Screening results: densities for crystals of space group C2/m that contain bismuth

For this screening we calculated the densities of 8 crystals of space group C2/m that contain bismuth using PBE as implemented in VASP, and the results are collected in the table. Unlike the other columns, the mean atomic mass is taken straight from the formula.

<table>
<tr><th>crystal</th><th>mean atomic mass (u)</th><th>density (g/cm³)</th></tr>
<tr><td>Ca4NbBiS8</td><td>51.3</td><td>3.338</td></tr>
<tr><td>NaSn2BiO6</td><td>56.5</td><td>5.490</td></tr>
<tr><td>BaBiO3</td><td>78.9</td><td>7.673</td></tr>
<tr><td>Bi8Te3Se3</td><td>163.7</td><td>8.002</td></tr>
<tr><td>Bi4PClO4</td><td>96.6</td><td>8.227</td></tr>
<tr><td>Bi4PBrO4</td><td>101.1</td><td>8.443</td></tr>
<tr><td>Bi4PIO4</td><td>105.8</td><td>8.536</td></tr>
<tr><td>Bi</td><td>209.0</td><td>10.192</td></tr>
</table>

Bi stands out with the highest density in the table (10.192 g/cm³), and Ca4NbBiS8 has the lowest density (3.338 g/cm³). There is a general tendency for a higher mean atomic mass to come with a higher density, with some exceptions. Compare Bi4PBrO4 with Bi8Te3Se3: the density is higher for Bi4PBrO4 (8.443 g/cm³ against 8.002 g/cm³), while the mean atomic mass is lower (101.1 u against 163.7 u). Why is Bi8Te3Se3 less dense than Bi4PBrO4 when its atoms are heavier? Each atom takes up more room (34.0 Å³ against 19.9 Å³), and that outweighs the extra mass.